For 8 crystals of space group Imma that contain ruthenium we calculated the formation energy, lattice parameter c and mean nearest-neighbour distance with MACE-MPA-0, using MACE 0.3.16, and the results are collected in the table below.

| crystal | formation energy (eV/atom) | c (Å) | mean nearest-neighbour distance (Å) |
|---|---|---|---|
| SrRuSe3 | -0.733 | 7.8177 | 2.63 |
| ScPdRu | -0.450 | 7.6796 | 2.72 |
| AlCuRu | -0.099 | 6.7253 | 2.48 |
| TiNbCoRu | -0.315 | 6.0399 | 2.67 |
| RuPbO3 | -1.093 | 5.7159 | 2.12 |
| SrRuO3 | -1.921 | 5.6908 | 2.11 |
| CaRuO3 | -1.937 | 5.5343 | 2.07 |
| RuW | 0.112 | 5.4859 | 2.74 |

There is a general tendency for the formation energy to be higher where the mean nearest-neighbour distance is larger. ScPdRu and AlCuRu run against this tendency. Although the mean nearest-neighbour distance of ScPdRu is larger, 2.72 Å as against 2.48 Å, its formation energy (-0.450 eV/atom) is lower than that of AlCuRu (-0.099 eV/atom).